### A comparison of maximum atomic spin moment, maximum gap near the Fermi level, distance to the site's neighbours and change in volume per atom in point defects in crystals that contain silicon

The table below lists the maximum atomic spin moment, maximum gap near the Fermi level, distance to the site's neighbours and change in volume per atom of 10 point defects in crystals that contain silicon. All values were calculated with PBEsol in the unnamed plane-wave code.

| crystal | crystal structure | defect | max. spin moment of an atom (μB) | max. gap near the Fermi level (eV) | mean distance to neighbours (Å) | change in volume (%) |
|---|---|---|---|---|---|---|
| CdSiP2 | I-42d | V-doped, cell of 40 atoms | 2.09 | 0.5 | 2.3930 | -0.92 |
| TiSiGeSnO8 | Imm2 | P-doped, cell of 36 atoms | 0.35 | 0.6 | 2.2767 | 4.75 |
| TiNi4SiO8 | F-43m | Bi-doped, cell of 28 atoms | 1.51 | 0.6 | 2.3005 | 6.76 |
| Mg2SiGeN4 | P2_1 | Bi-doped, cell of 32 atoms | 0.11 | 1.3 | 2.4441 | 3.98 |
| SiO2 | P3_221 | 16.7% Au | 0.21 | 2.3 | 1.9561 | 2.39 |
| ScInSi2O7 | C2 | Pb-doped, cell of 44 atoms | 0.15 | 2.4 | 2.3543 | 1.38 |
| ZrSiO4 | Imm2 | 25% Sb, −1.5% biaxial strain in the (110) plane | 0.20 | 2.9 | 1.9649 | -1.21 |
| SiGe3O8 | C2 | In-doped, cell of 48 atoms | 0.18 | 3.4 | 2.0205 | 1.84 |
| Si5GeN8 | I-4 | Al-doped, cell of 56 atoms | 0.05 | 3.4 | 1.8756 | 0.72 |
| SiGeO4 | C2 | 12.5% Al | 0.17 | 3.8 | 1.7375 | 1.84 |

Of the crystals in the table, Bi-doped Mg2SiGeN4 has the largest distance to the site's neighbours, at 2.4441 Å, and SiGeO4 with 12.5% Al has the smallest distance to the site's neighbours, at 1.7375 Å. Crystals with a larger maximum gap near the Fermi level mostly have a smaller distance to the site's neighbours, although this is a tendency and not a strict rule. An exception is Pb-doped ScInSi2O7: its maximum gap near the Fermi level is larger than that of P-doped TiSiGeSnO8 (2.4 eV against 0.6 eV), yet its distance to the site's neighbours is larger (2.3543 Å against 2.2767 Å).